Listed below are the formation energy and density of states near the Fermi level of 15 crystals of space group I4/mmm, as calculated with PBE in VASP. Unlike the other quantities, the mean atomic mass was not calculated but derived from the formula.

\begin{tabular}{lrrr}
\hline
crystal & formation energy (eV/atom) & DOS within 0.2 eV of the Fermi level (states/eV per atom) & mean atomic mass (u) \\
\hline
PdBi2 & -0.21 & 0.44 & 174.8 \\
Pt5B & -0.02 & 0.67 & 164.4 \\
ZnAu2Sb2 & 0.16 & 0.51 & 140.6 \\
Ag2Hg & 0.05 & 0.29 & 138.8 \\
LiAu2As2 & -0.09 & 0.24 & 110.1 \\
In3Sb2P & 0.06 & 0.61 & 103.2 \\
YFe2Sb2 & -0.22 & 0.69 & 88.8 \\
HfGa8 & -0.04 & 0.51 & 81.8 \\
MoGe2 & -0.14 & 0.25 & 80.4 \\
MnGaNi2 & -0.30 & 0.47 & 60.5 \\
CaMn2Ga2 & -0.13 & 0.83 & 57.9 \\
Zr2HfTi2N5 & -1.71 & 0.41 & 52.7 \\
Ti2WC3 & -0.62 & 0.36 & 52.6 \\
V2S5 & -0.34 & 0.67 & 37.5 \\
ZrAl8 & -0.12 & 0.51 & 34.1 \\
\hline
\end{tabular}

For the crystals considered here, formation energy and density of states near the Fermi level vary largely independently of each other.